Using VASP and PBE, the defect formation energy and outward shift of the neighbours were calculated for 13 point defects in crystals that contain silicon. The results are tabulated below.

| crystal | crystal structure | defect | defect formation energy (eV) | mean outward shift of neighbours (Å) |
|---|---|---|---|---|
| TiSiC2 | P3m1 | Ti vacancy (site 3 of 4), cell of 47 atoms | 7.18 | 0.096 |
| ZnAu2SiO4 | P-3m1 | O vacancy (3-fold site), cell of 31 atoms | 6.13 | -0.004 |
| SiSnC2 | P3m1 | Sn vacancy (site 1 of 2), cell of 31 atoms | 4.74 | 0.077 |
| Si2SnC3 | P3m1 | Sn vacancy, cell of 23 atoms | 4.42 | 0.038 |
| HfTiSi4 | F222 | Hf vacancy, cell of 35 atoms | 3.69 | -0.093 |
| SiGe3O8 | C2 | O vacancy (site 4 of 4), cell of 23 atoms | 2.96 | -0.284 |
| Co2NiSi6 | P-3m1 | Si vacancy (next to 3 Co, 1 Ni and 6 Si), cell of 35 atoms | 2.13 | -0.007 |
| ZnSiN2 | R3m | N vacancy (next to 1 Si), cell of 27 atoms | 1.57 | 0.014 |
| CoNi3Si8 | Pm-3m | Si vacancy, cell of 23 atoms | 1.39 | 0.034 |
| NiRuSi2 | Pmn2_1 | Ru-on-Ni antisite, cell of 32 atoms | 0.43 | 0.020 |
| Si2AsP | – | P-on-As antisite (site 2 of 3), sheet, cell of 36 atoms | -0.19 | -0.023 |
| Si9Sn | R3m | Sn-on-Si antisite (site 6 of 9), cell of 30 atoms | -0.31 | 0.175 |
| V3Si | Pm-3n | Si-on-V antisite, cell of 32 atoms | -0.72 | 0.024 |

Of all entries, the Sn-on-Si antisite in Si9Sn shows the largest outward shift of the neighbours (0.175 Å). At the other end stands the O vacancy in SiGe3O8, with -0.284 Å. No clear relation between the outward shift of the neighbours and the defect formation energy is apparent in this table. The 3 crystals that contain tin have a mean outward shift of the neighbours of 0.097 Å, compared with -0.022 Å for the others. Only neutral defects are treated, and the energies assume that atoms are exchanged with the pure elements.